Band gap and electron affinity were calculated for 17 films that contain lead with PBE0@PBE in GPAW and are collected below. Structures relaxed beforehand with PBE.

| crystal | crystal structure | film | band gap (eV) | electron affinity (eV) |
|---|---|---|---|---|
| Pb2SeS(11-20) | R-3m | 8.6 Å | 2.528 | 2.98 |
| Pb5TeS4(110) | C2/m | 8.2 Å | 2.413 | 3.01 |
| SnPbTeSe(11-20) | R3m | 8.9 Å | 1.901 | 3.35 |
| Sr3Ge2PbCl12(11-20) | – | 8 Å, Ge at the surface | 5.303 | 2.41 |
| Ge2PbTe3(11-20) | – | 13 Å, Pb at the surface | 1.471 | 3.28 |
| SnPbSeS(11-20) | R3m | 6.4 Å | 1.452 | 3.53 |
| PbSe(001) | rock salt | 18.6 Å | 1.832 | 3.31 |
| Ca2PbF6(10-10) | P-3m1 | 13.9 Å | 6.884 | 1.34 |
| Pb5SeS4(010) | C2/m | 4.3 Å | 3.109 | 2.61 |
| PbTe(110) | rock salt | 11.6 Å | 1.301 | 3.87 |
| SrPbCl4(11-20) | R-3m | 5.0 Å | 6.015 | 2.28 |
| SnPbSe2(100) | P4/nmm | 4.3 Å | 2.536 | 2.99 |
| Sr3Ca2PbCl12(11-20) | – | 8 Å, Ca at the surface | 6.045 | 1.45 |
| SnPb2SeS2(010) | Cm | 4.3 Å | 2.740 | 2.74 |
| CdPbSeS(11-20) | R3m | 6.3 Å | 3.058 | 3.24 |
| SnPbTeS(11-20) | R3m | 8.8 Å | 2.065 | 3.13 |
| Cs2PbCl6(111) | Fm-3m | 12.5 Å | 3.409 | 4.99 |

Of all entries, Ca2PbF6(10-10) has the largest band gap and PbTe(110) the smallest (6.884 eV and 1.301 eV). Crystals with a larger electron affinity mostly have a smaller band gap.

Exception: Cs2PbCl6(111) has the larger electron affinity (4.99 eV vs 3.13 eV for SnPbTeS(11-20)), but its band gap is larger (3.409 eV vs 2.065 eV). Averaged over the 3 crystals that contain strontium, the band gap is 5.788 eV. Over the rest it is 2.621 eV.